## Table of density, lattice parameter a and formation energy for crystals of space group P3m1

The density, lattice parameter a and formation energy reported here for 9 crystals of space group P3m1 are calculated values. I obtained them with r2SCAN+rVV10, as implemented in VASP, and list them in the table.

```
crystal	density (g/cm³)	a (Å)	formation energy (eV/atom)
WMoTeSe3	8.143	3.3622	-0.54
NbWTe3S	7.856	3.4964	-0.43
NbWSe3S	7.264	3.3493	-0.86
Hf2TeS3	6.684	3.5948	-1.42
Sn2Te3Se	6.341	4.0559	-0.07
MoSnSe4	6.214	3.6236	-0.36
Ga2SbAs	5.466	4.1476	-0.26
LiGaTe2	5.177	4.0681	-0.50
ZrPCl	3.651	3.7053	-1.37
```

On the whole, the density falls as the lattice parameter a rises: where the lattice parameter a is larger, the density is mostly lower. I find a departure from this tendency in Ga2SbAs and ZrPCl. The lattice parameter a is 4.1476 Å for Ga2SbAs and 3.7053 Å for ZrPCl, so it is larger for Ga2SbAs, yet the density of Ga2SbAs, 5.466 g/cm³, is higher than the 3.651 g/cm³ of ZrPCl.